## Calculated band gaps of crystals of space group C222_1

Calculations with LDA in GPAW gave the band gaps of 6 crystals of space group C222_1, which the table reports. Structural relaxation was done in advance, with PBEsol. The mean atomic mass requires no calculation. It is fixed by the formula.

| crystal | mean atomic mass (u) | band gap (eV) |
|---|---|---|
| LaSb3O9 | 50 | 1.560 |
| SnO2 | 50 | 2.052 |
| SnSiO4 | 35 | 2.889 |
| SiGeO4 | 27 | 4.255 |
| LaP3O9 | 29 | 4.994 |
| SiCO4 | 17 | 6.404 |

The band gap and the mean atomic mass tend to move in opposite directions: where the band gap is larger, the mean atomic mass is mostly lower. LaP3O9 and SiGeO4 depart from this tendency. The band gap of LaP3O9 is larger (4.994 eV against 4.255 eV), but its mean atomic mass is higher (29 u against 27 u). The band gap is largest for SiCO4, at 6.404 eV, and smallest for LaSb3O9, at 1.560 eV. Splitting the table gives 3 crystals that contain silicon, with a mean band gap of 4.516 eV. The other crystals average 2.869 eV.